Calculated with SevenNet-0 in SevenNet 0.13.0, the bulk modulus, longitudinal speed of sound, Debye temperature and elastic constant C44 of 8 crystals that contain strontium are collected in the table below.

| crystal | bulk modulus (GPa) | longitudinal speed of sound (km/s) | elastic Debye temperature (K) | C44 (GPa) |
|---|---|---|---|---|
| SrSn3Te4 (Pm-3m) | 37.62 | 3.3 | 185 | 10.19 |
| SrEuSe2 (P4/mmm) | 42.62 | 3.7 | 221 | 17.36 |
| Sr3BPO3 (P6_3/mmc) | 49.32 | 4.9 | 341 | 28.09 |
| SrTi2PbO6 (I4mm) | 65.97 | 4.4 | 362 | 59.61 |
| Sr2LiRuO6 (I4/m) | 95.93 | 5.2 | 362 | 30.20 |
| Sr2NbSnO6 (P4/mmm) | 140.35 | 6.4 | 481 | 52.73 |
| Sr2HfRuO6 (P4/mmm) | 155.44 | 6.1 | 451 | 59.56 |
| BaSr2Hf3O9 (P-3m1) | 165.49 | 6.2 | 478 | 104.19 |

The longitudinal speed of sound ranges from 3.3 km/s for SrSn3Te4 to 6.4 km/s for Sr2NbSnO6. Where the Debye temperature is higher, the longitudinal speed of sound is usually higher too. Compare SrTi2PbO6 with Sr3BPO3: the Debye temperature is 362 K against 341 K, while the longitudinal speed of sound is 4.4 km/s against 4.9 km/s, so SrTi2PbO6 has the lower longitudinal speed of sound despite the higher Debye temperature.